Table of gap between filled and empty levels, change in volume per atom and maximum atomic spin moment for point defects in crystals that contain tantalum

This table contains 6 point defects in crystals that contain tantalum. Their gap between filled and empty levels, change in volume per atom and maximum atomic spin moment were not taken from experiment but calculated with PBEsol in VASP.

```
crystal   crystal structure                      defect  gap between filled and empty levels (eV)  change in volume (%)  max. spin moment of an atom (μB)
LiTaGeO5               C2/c  Ga-doped, cell of 32 atoms                                      0.00                  0.83                             0.179
TaCu3S4               P-43m                    6.25% Cl                                      0.00                  0.47                             0.357
ScTaO4                 P2_1                     12.5% N                                      0.36                  1.73                             0.451
Ta3VO10                Amm2                       10% N                                      0.66                  3.95                             0.463
LiTaO3                  R3c                     4.17% N                                      0.34                  0.55                             0.494
Ta2O5                  Cmmm                       20% N                                      0.00                  1.59                             0.603
```

In general, a larger gap between filled and empty levels goes with a larger change in volume per atom in this table, although the relation does not hold for every pair. One deviation is found for LiTaO3 with 4.17% N and Ta2O5 with 20% N. The gap between filled and empty levels is 0.34 eV for LiTaO3 with 4.17% N and 0.00 eV for Ta2O5 with 20% N, while the change in volume per atom is 0.55 % and 1.59 %, so the change in volume per atom of LiTaO3 with 4.17% N is smaller despite its larger gap between filled and empty levels.